### Density of states near the Fermi level, mean nearest-neighbour distance and work function for films with (111) faces

The following 19 films with (111) faces are listed with their density of states near the Fermi level, mean nearest-neighbour distance and work function, as calculated in GPAW 26.7.0 with PBEsol.

| crystal | crystal structure | film | DOS within 0.2 eV of the Fermi level (states/eV per atom) | mean nearest-neighbour distance (Å) | work function (eV) |
|---|---|---|---|---|---|
| La3Mg(111) | – | 9 Å, La at the surface | 1.33 | 3.473 | 3.101 |
| SnSb2(111) | – | 8 Å, Sb at the surface | 0.65 | 3.300 | 4.551 |
| Cd(111) | fcc | 17.7 Å | 0.33 | 3.070 | 4.046 |
| Au(111) | fcc | 9.5 Å | 0.31 | 2.895 | 5.276 |
| YGa3(111) | Cu3Au type | 12.2 Å | 0.36 | 2.893 | 3.954 |
| Ag(111) | fcc | 11.7 Å | 0.28 | 2.864 | 4.665 |
| In2Au(111) | – | 11 Å, In at the surface | 0.43 | 2.825 | 4.157 |
| Mg4Ge3Sn2(111) | – | 11 Å, Sn at the surface | 0.20 | 2.788 | 3.978 |
| LaMgPt2(111) | – | 9 Å, Pt at the surface | 0.65 | 2.766 | 4.023 |
| Pd(111) | fcc | 11.2 Å | 2.21 | 2.737 | 5.344 |
| GaIn3Pt2(111) | – | 15 Å, Ga at the surface | 0.43 | 2.710 | 4.404 |
| Ta(111) | bcc | 8.5 Å | 1.25 | 2.692 | 3.860 |
| TiZn3(111) | Cu3Au type | 17.8 Å | 0.76 | 2.675 | 3.980 |
| Ti2Al3Pt3(111) | – | 9 Å, Pt at the surface | 0.70 | 2.630 | 4.457 |
| Rb2WCl6(111) | Fm-3m | 17.0 Å | 1.19 | 2.600 | 4.003 |
| W(111) | Pm-3n | 8.4 Å | 0.90 | 2.594 | 4.498 |
| Ge(111) | Pm-3m | 7.7 Å | 0.50 | 2.573 | 4.694 |
| Mo(111) | – | 8 Å, Mo at the surface | 0.74 | 2.560 | 4.107 |
| Cu(111) | – | 8 Å, Cu at the surface | 0.33 | 2.512 | 4.913 |

Density of states near the Fermi level and mean nearest-neighbour distance show no clear relation in this table. Density of states near the Fermi level ranges from 0.20 states/eV per atom for Mg4Ge3Sn2(111) to 2.21 states/eV per atom for Pd(111).